Crystals that contain zirconium, with calculated density and maximum zone-centre phonon frequency without LO shift

The table listed the density and maximum zone-centre phonon frequency without LO shift of 8 crystals that contain zirconium, calculated with MACE-MPA-0 in MACE 0.3.16. The column of mean atomic masses was obtained from the formulas, not from the calculations.

| crystal | structure | density (g/cm³) | mean atomic mass (u) | max. phonon at Γ, no LO shift (cm⁻¹) |
|---|---|---|---|---|
| ZrPt | CsCl type | 12.513 | 143.2 | 88.16 |
| ZrSe2 | P4_2/nmc | 5.668 | 83.1 | 199.96 |
| ZrC | rock salt | 6.483 | 51.6 | 359.15 |
| Zr3HfSi4 | Pmma | 6.489 | 70.6 | 360.02 |
| Sr2ZrTiS6 | P4/mmm | 3.544 | 50.7 | 399.82 |
| ZrAlSiC | P4/mmm | 4.170 | 39.6 | 439.14 |
| Ba2CaZr3O9 | Cmmm | 5.378 | 48.8 | 782.25 |
| ZrHfSnPbO6 | F-43m | 7.903 | 69.2 | 810.66 |

The highest maximum zone-centre phonon frequency without LO shift was calculated for ZrHfSnPbO6, at 810.66 cm⁻¹, and the lowest maximum zone-centre phonon frequency without LO shift for ZrPt, at 88.16 cm⁻¹. The crystals with the higher maximum zone-centre phonon frequency without LO shift generally had the lower mean atomic mass. The tendency did not hold for ZrHfSnPbO6 and Sr2ZrTiS6. With a higher maximum zone-centre phonon frequency without LO shift (810.66 cm⁻¹ against 399.82 cm⁻¹), ZrHfSnPbO6 nevertheless had the higher mean atomic mass of the two (69.2 u against 50.7 u).

Whether every one of these crystals can be made was not shown by these calculations. Some of them exist only on paper.